These are calculated values, not measured ones: maximum zone-centre phonon frequency without LO shift, effective electron mass and mean nearest-neighbour distance for 13 crystals of space group P-3m1, computed with PBE using the unnamed code. The mean atomic mass is given by the composition, so it does not come out of the calculations.

| crystal | max. phonon at Γ, no LO shift (cm⁻¹) | electron mass (mₑ) | mean atomic mass (u) | mean nearest-neighbour distance (Å) |
|---|---|---|---|---|
| Sc2O3 | 534 | 0.95 | 28 | 2.1115 |
| LaYAl2O6 | 856 | 0.40 | 38 | 1.9593 |
| CsScMo2O8 | 951 | 1.18 | 41 | 1.9319 |
| BaSr2MgGe2O8 | 794 | 0.38 | 44 | 1.9508 |
| YGa2N3 | 598 | 0.29 | 45 | 2.2264 |
| Lu2Ge2O5 | 468 | 0.42 | 64 | 2.2803 |
| MgNb2Pb3O9 | 795 | 0.32 | 65 | 2.1315 |
| K3IBr2 | 136 | 0.38 | 67 | 3.4069 |
| Mg2SnSe3 | 287 | 0.26 | 67 | 2.8189 |
| Mg2PbSe2S | 298 | 0.33 | 74 | 2.7863 |
| LaLu2BiO6 | 567 | 0.53 | 79 | 2.2387 |
| Ag3Br2Cl | 153 | 0.21 | 86 | 2.8699 |
| MgPb2Te2Se | 198 | 0.24 | 129 | 3.0612 |

The mean nearest-neighbour distance ranges from 1.9319 Å for CsScMo2O8 up to 3.4069 Å for K3IBr2. The maximum zone-centre phonon frequency without LO shift and the mean nearest-neighbour distance tend to move in opposite directions in this table. The trend breaks for YGa2N3 and Sc2O3. Although YGa2N3 has the higher maximum zone-centre phonon frequency without LO shift of the two (598 cm⁻¹ and 534 cm⁻¹), its mean nearest-neighbour distance is larger, at 2.2264 Å against 2.1115 Å.